Below are calculated values of the band gaps for 7 crystals of space group Cmc2_1. The method throughout was LDA, run in CP2K 2026.2. Before these calculations, all structures were relaxed with PBE. Mean atomic masses are worked out from the formulae alone and are not part of the computed results.

```
crystal  mean atomic mass (u)  band gap (eV)
Si2N2O                   20.0           5.43
Ge2N2O                   37.9           2.63
K3SbS4                   45.9           1.93
Al2GaP3                  36.1           1.55
AlGa2P3                  43.2           1.45
AlIn2N3                  49.8           0.52
ZrGeTe4                 112.4           0.38
```

The largest band gap in the table belongs to Si2N2O (5.43 eV), and the smallest to ZrGeTe4 (0.38 eV). Taken across the table, the crystals with the higher mean atomic mass mostly show the smaller band gap.

Ge2N2O goes against this: its mean atomic mass is higher than that of Al2GaP3 (37.9 u against 36.1 u), yet its band gap is larger (2.63 eV against 1.55 eV). Averaged over the 3 crystals that contain nitrogen, the band gap is 2.86 eV. For the remainder the average is 1.33 eV.